For this table we calculated the density of states near the Fermi level and net spin moment per atom of 7 single layers, using PW91 as implemented in FLEUR MaX-R8.1. Structure relaxation was done in an earlier step, using PBE.

| crystal | DOS within 0.2 eV of the Fermi level (states/eV per atom) | net moment per atom (μB) |
|---|---|---|
| ReW2SeS5 | 0.476 | 0.0 |
| VSn2Se6 | 0.488 | 0.1 |
| ZrVSe4 | 0.501 | 0.2 |
| Hf2VSe6 | 0.530 | 0.1 |
| CrTe2 | 0.600 | 0.8 |
| CoCuTeSe | 0.857 | 0.6 |
| CoNiTeSe | 0.941 | 0.5 |

On the whole, net spin moment per atom and density of states near the Fermi level rise together here: a larger net spin moment per atom usually comes with a higher density of states near the Fermi level. The trend does not hold for CrTe2 and CoNiTeSe. CrTe2 has a larger net spin moment per atom than CoNiTeSe (0.8 μB and 0.5 μB). Its density of states near the Fermi level of 0.600 states/eV per atom is still lower than the 0.941 states/eV per atom of CoNiTeSe.